**Band gap, mean nearest-neighbour distance and formation energy for crystals that contain magnesium: calculated values**

Here we have 9 crystals that contain magnesium. Their band gap, mean nearest-neighbour distance and formation energy were computed with PBE, using GPAW 26.7.0. The mean atomic mass column is not a result of the calculations but follows from the formula.

| crystal | structure | band gap (eV) | mean atomic mass (u) | mean nearest-neighbour distance (Å) | formation energy (eV/atom) |
|---|---|---|---|---|---|
| MgF2 | Pa-3 | 6.73 | 21 | 2.05 | −3.448 |
| Mg4H3F5 | Imm2 | 5.13 | 16 | 1.98 | −2.247 |
| MgZnO2 | R3m | 1.64 | 30 | 1.99 | −2.008 |
| Mg2ZnS3 | P-3m1 | 1.57 | 35 | 2.58 | −1.125 |
| MgZn3Sn2Se3S3 | P31m | 0.67 | 66 | 2.50 | −0.593 |
| MgPb2S3 | P-3m1 | 0.26 | 89 | 2.85 | −0.789 |
| Mg4SiGe | R-3m | 0.16 | 33 | 2.76 | −0.212 |
| MgCu4Sn | F-43m | 0.00 | 66 | 2.65 | −0.131 |
| Mg4AgAu3 | Im-3m | 0.00 | 100 | 2.87 | −0.535 |

The band gap and the formation energy tend to move in opposite directions: where the band gap is larger, the formation energy is mostly lower. Look at MgZn3Sn2Se3S3 and MgPb2S3 to see that the rule is not strict: MgZn3Sn2Se3S3 has a larger band gap (0.67 eV against 0.26 eV), but a higher formation energy (−0.593 eV/atom against −0.789 eV/atom). Looking at the formation energy, MgCu4Sn sits at the top with −0.131 eV/atom, while MgF2 is at the bottom with −3.448 eV/atom.